Here we report the mean nearest-neighbour distance, degree of spin polarisation near the Fermi level and maximum zone-centre phonon frequency without LO shift for 8 crystals of two elements, all calculated with PBE using SIESTA.

```
crystal	structure	mean nearest-neighbour distance (Å)	degree of spin polarisation (%)	max. phonon at Γ, no LO shift (cm⁻¹)
FePt	P4/mmm	2.70	46.97	236
MnAl	CsCl type	2.56	74.78	334
Fe3Ag	Cu3Au type	2.67	71.83	299
Ni3Ag	Cmmm	2.61	74.99	301
CoO	rock salt	2.13	87.29	173
CoPt	P4/mmm	2.67	66.94	217
NbV	CsCl type	2.75	8.06	238
Cu3Ru	Fm-3m	2.54	63.53	224
```

Crystals with a higher degree of spin polarisation near the Fermi level mostly have a smaller mean nearest-neighbour distance. Compare Fe3Ag with Cu3Ru: Fe3Ag has a higher degree of spin polarisation near the Fermi level (71.83 % against 63.53 %), and still its mean nearest-neighbour distance is larger (2.67 Å against 2.54 Å).